For 15 crystals of space group R-3m that contain sulfur, maximum zone-centre phonon frequency without LO shift and mean nearest-neighbour distance were calculated with MACE-MPA-0 using MACE and are tabulated below.

| crystal | max. phonon at Γ, no LO shift (cm⁻¹) | mean nearest-neighbour distance (Å) |
|---|---|---|
| SnPb4Te3S2 | 205.09 | 3.13 |
| Sn2SeS | 180.60 | 2.96 |
| KBiS2 | 236.99 | 2.96 |
| HfSn3S8 | 323.60 | 2.58 |
| BeAu4S6 | 296.39 | 2.39 |
| Mg6HgS7 | 387.58 | 2.62 |
| RbIrS2 | 337.53 | 2.60 |
| NaInS2 | 270.03 | 2.73 |
| NaBiS2 | 245.60 | 2.88 |
| CsIrS2 | 327.32 | 2.64 |
| HgSnS2 | 166.32 | 2.84 |
| Mg6CdS7 | 387.84 | 2.62 |
| NbSn3S8 | 315.67 | 2.55 |
| BaMgS2 | 258.39 | 2.85 |
| AgSbS2 | 230.91 | 2.79 |

Crystals with a higher maximum zone-centre phonon frequency without LO shift mostly have a smaller mean nearest-neighbour distance. The trend does not hold for Mg6HgS7 and BeAu4S6. Mg6HgS7 has the higher maximum zone-centre phonon frequency without LO shift, 387.58 cm⁻¹ against 296.39 cm⁻¹, but its mean nearest-neighbour distance is larger, 2.62 Å against 2.39 Å. The maximum zone-centre phonon frequency without LO shift ranges from 166.32 cm⁻¹ for HgSnS2 to 387.84 cm⁻¹ for Mg6CdS7. The 3 crystals that contain magnesium have a mean maximum zone-centre phonon frequency without LO shift of 344.60 cm⁻¹, the others one of 261.34 cm⁻¹.